The lattice parameters a of 8 crystals of the CsCl type that contain thallium, calculated at the r2SCAN level with VASP, are listed in the table. Mean atomic masses were obtained from the formulae rather than from the calculations.

```
crystal  mean atomic mass (u)  a (Å)
TlBr                      142   4.00
TlBi                      207   3.95
CaTl                      122   3.86
TlCl                      120   3.84
YTl                       147   3.78
MgTl                      114   3.63
LiTl                      106   3.45
TlF                       112   3.36
```

- A broad positive correlation between mean atomic mass and lattice parameter a is observed, with a higher mean atomic mass mostly going together with a larger lattice parameter a.
- One counterexample is found in YTl, whose mean atomic mass is higher than that of CaTl (147 u against 122 u) while its lattice parameter a is smaller (3.78 Å against 3.86 Å).
- The upper end of the lattice parameter a range is occupied by TlBr (4.00 Å) and the lower end by TlF (3.36 Å).
- The lattice parameter a increases monotonically in the series TlF 3.36 Å, TlCl 3.84 Å, TlBr 4.00 Å, which differs only in one element taken from successive periods of the same group.